Table of maximum lasting d-shell moment, Sommerfeld coefficient, quasiparticle mass enhancement and maximum instantaneous d-shell moment for crystals of the Cu3Au type that contain ruthenium

We calculated the maximum lasting d-shell moment, Sommerfeld coefficient, quasiparticle mass enhancement and maximum instantaneous d-shell moment of 6 crystals of the Cu3Au type that contain ruthenium with PBEsol+DMFT, using w2dynamics 1.1.5 on the bands of Quantum ESPRESSO 7.5, and collected the results in the table below. For the structures, we relied on a prior relaxation with r2SCAN. The DMFT results are for the paramagnetic state at 600 K.

\begin{tabular}{lrrrr}
\hline
crystal & max. lasting moment of a d shell (μB) & Sommerfeld coefficient γ (mJ/(K²·mol of atoms)) & mass enhancement & max. instantaneous moment of a d shell (μB) \\
\hline
TaRu3 & 0.139 & 2.903 & 1.194 & 1.55 \\
PtRu3 & 0.145 & 3.234 & 1.218 & 1.59 \\
Pt3Ru & 0.396 & 4.270 & 1.148 & 1.66 \\
Pd3Ru & 0.953 & 5.199 & 1.656 & 1.85 \\
GaRu3 & 0.279 & 5.284 & 1.360 & 1.58 \\
Ni3Ru & 0.459 & 6.500 & 1.642 & 1.59 \\
\hline
\end{tabular}

The largest maximum instantaneous d-shell moment in the table belongs to Pd3Ru (1.85 μB), and the smallest to TaRu3 (1.55 μB). On the whole, the maximum instantaneous d-shell moment goes up with the maximum lasting d-shell moment: where the maximum lasting d-shell moment is larger, the maximum instantaneous d-shell moment is mostly larger too. The trend does not hold for GaRu3 and PtRu3. The maximum lasting d-shell moment is 0.279 μB for GaRu3 and 0.145 μB for PtRu3, while the maximum instantaneous d-shell moment is 1.58 μB for GaRu3, which is smaller than the 1.59 μB of PtRu3.